The table lists the bulk modulus and Debye temperature of 13 crystals of four elements, as calculated with PET-OMAD-S+D3(BJ) in UPET. The mean atomic mass is given by the formula of each crystal and does not come from the calculations.

| crystal | structure | bulk modulus (GPa) | mean atomic mass (u) | elastic Debye temperature (K) |
|---|---|---|---|---|
| Al3InSb2As2 | C2 | 59.47 | 74 | 277.68 |
| Al2InSbAs2 | I-4m2 | 61.46 | 73 | 277.71 |
| Mg3Zn4CdS8 | Pm | 69.51 | 44 | 302.63 |
| AlInAsP | Pmm2 | 71.83 | 62 | 309.76 |
| Al3GaInAs5 | Pm | 68.53 | 64 | 312.17 |
| Li2BiPO6 | R3 | 84.23 | 35 | 422.48 |
| Zr3HfSi4Se4 | I4mm | 124.21 | 73 | 439.18 |
| Y2ScGaN4 | R-3m | 188.14 | 44 | 547.68 |
| AlGaInN3 | P2_1 | 175.17 | 42 | 557.23 |
| Sc2GaIn3N6 | C2/m | 205.48 | 49 | 568.33 |
| YScInN3 | Imm2 | 184.56 | 48 | 584.36 |
| Y2Al5InN8 | R-3m | 213.17 | 34 | 779.63 |
| YSc2Al2N5 | Cm | 203.46 | 30 | 817.26 |

The highest bulk modulus in the table belongs to Y2Al5InN8, at 213.17 GPa, and the lowest to Al3InSb2As2, at 59.47 GPa. The bulk modulus broadly follows the Debye temperature: where the Debye temperature is higher, the bulk modulus is mostly higher too. One exception concerns Al3GaInAs5 and Mg3Zn4CdS8. The Debye temperature is higher for Al3GaInAs5 (312.17 K) than for Mg3Zn4CdS8 (302.63 K), while the bulk modulus of Al3GaInAs5, at 68.53 GPa, is lower than that of Mg3Zn4CdS8, at 69.51 GPa. The 6 crystals that contain nitrogen have a mean bulk modulus of 195.00 GPa, while the others have a mean of 77.03 GPa.

Calculations of this kind do not show whether all of these crystals can be made, and some of them exist only on paper.